Computed values of band gap and maximum atomic spin moment in crystals of three elements

The workflow computed band gap and maximum atomic spin moment for 10 crystals of three elements. It used HSE06 as the method and VASP as the program. The results are collected in the following table. r2SCAN+rVV10 was used for an earlier relaxation of the crystal structures. Unlike the other values, the mean atomic mass requires no calculation. The formula determines it.

```json
[
  {"crystal": "Ga2Fe2S5", "structure": "P-3m1", "band gap (eV)": 1.75, "max. spin moment of an atom (μB)": 3.60, "mean atomic mass (u)": 45.7},
  {"crystal": "CrClO", "structure": "Pmmn", "band gap (eV)": 3.21, "max. spin moment of an atom (μB)": 2.94, "mean atomic mass (u)": 34.5},
  {"crystal": "ReWTe4", "structure": "P-3m1", "band gap (eV)": 0.00, "max. spin moment of an atom (μB)": 1.14, "mean atomic mass (u)": 146.7},
  {"crystal": "NiH2O2", "structure": "P3m1", "band gap (eV)": 4.50, "max. spin moment of an atom (μB)": 1.71, "mean atomic mass (u)": 18.5},
  {"crystal": "NiH2O2", "structure": "P-3m1", "band gap (eV)": 4.77, "max. spin moment of an atom (μB)": 1.73, "mean atomic mass (u)": 18.5},
  {"crystal": "NiSb2F12", "structure": "P-1", "band gap (eV)": 5.70, "max. spin moment of an atom (μB)": 1.81, "mean atomic mass (u)": 35.3},
  {"crystal": "Ga2Fe2O5", "structure": "P-3m1", "band gap (eV)": 0.00, "max. spin moment of an atom (μB)": 3.71, "mean atomic mass (u)": 36.8},
  {"crystal": "ZrCrSe4", "structure": "P2/m", "band gap (eV)": 0.00, "max. spin moment of an atom (μB)": 3.08, "mean atomic mass (u)": 76.5},
  {"crystal": "CrSb2F12", "structure": "P-1", "band gap (eV)": 2.10, "max. spin moment of an atom (μB)": 3.76, "mean atomic mass (u)": 34.9},
  {"crystal": "TiV2S6", "structure": "P-31m", "band gap (eV)": 0.00, "max. spin moment of an atom (μB)": 1.34, "mean atomic mass (u)": 38.0}
]
```

The mean atomic mass is almost equal for NiSb2F12 (35.3 u) and CrSb2F12 (34.9 u). The band gap, however, is 5.70 eV for the first and 2.10 eV for the second. Crystals with a higher mean atomic mass mostly have a smaller band gap. Compare Ga2Fe2S5 with Ga2Fe2O5. The mean atomic mass is 45.7 u for Ga2Fe2S5 and 36.8 u for Ga2Fe2O5, so it is higher for Ga2Fe2S5. The band gap is 1.75 eV for Ga2Fe2S5 and 0.00 eV for Ga2Fe2O5, which is larger for Ga2Fe2S5. The comparison of NiSb2F12 with CrClO gives another exception. NiSb2F12 reaches the higher mean atomic mass of the two, with 35.3 u for NiSb2F12 and 34.5 u for CrClO. For band gap, the value of NiSb2F12 is larger, with 5.70 eV for NiSb2F12 and 3.21 eV for CrClO. The 3 crystals that contain nickel have a mean band gap of 4.99 eV. The other crystals have a mean band gap of 1.01 eV.